## Point defects in crystals that contain copper: distance to the site's neighbours and change in volume per atom

Using MACE 0.3.16 at the MACE-MPA-0 level, the distance to the site's neighbours and change in volume per atom were obtained for 16 point defects in crystals that contain copper. They are listed below.

| crystal | crystal structure | defect | mean distance to neighbours (Å) | change in volume (%) |
|---|---|---|---|---|
| AlCuSnO4 | Imma | 12.5% N | 1.90 | -0.812 |
| Mg3CuO4 | Pm-3m | Au-doped, cell of 32 atoms | 2.28 | 3.242 |
| CoCu2SnS4 | I-42m | Mn-doped, cell of 32 atoms | 2.38 | 1.057 |
| CuSi2P3 | P3m1 | As-doped, cell of 24 atoms | 2.39 | 1.068 |
| Ni7Cu | Fm-3m | Zn-doped, cell of 32 atoms | 2.53 | 0.576 |
| Be2Cu | cubic Laves | 25% Pd | 2.53 | 3.630 |
| TiTaCo8Cu2 | R3m | 12.5% Au | 2.54 | 6.274 |
| CoCu4 | C2/m | 4.17% Ni | 2.54 | -0.353 |
| Ni3Cu3Sn2 | P-6m2 | 16.7% Co | 2.66 | -1.253 |
| Al3Cu5 | C2/m | Mn-doped, cell of 24 atoms | 2.66 | 0.750 |
| TiAl4Cu | I4/mmm | Au-doped, cell of 24 atoms | 2.73 | 1.354 |
| AlCuHg2S4 | I-4 | Bi-doped, cell of 40 atoms | 2.76 | 1.177 |
| Al4NiCuW2 | P4/mmm | 25% Nb | 2.76 | 2.082 |
| Cu3BiS3 | P2_12_12_1 | Cl-doped, cell of 28 atoms | 2.82 | 0.047 |
| Al2Cu | Cmcm | Hg-doped, cell of 36 atoms | 2.85 | 1.297 |
| In4CuAg3Te8 | P-4 | Cd-doped, cell of 32 atoms | 2.87 | -0.110 |

Across this table, the distance to the site's neighbours gives no clear guide to the change in volume per atom. For the 3 crystals that contain tin, the mean distance to the site's neighbours is 2.31 Å. The remaining crystals give 2.64 Å. Zn-doped Ni7Cu and TiTaCo8Cu2 with 12.5% Au have nearly the same distance to the site's neighbours (2.53 Å and 2.54 Å) but clearly different changes in volume per atom (0.576 % and 6.274 %). The extremes of distance to the site's neighbours are Cd-doped In4CuAg3Te8 with 2.87 Å and AlCuSnO4 with 12.5% N with 1.90 Å.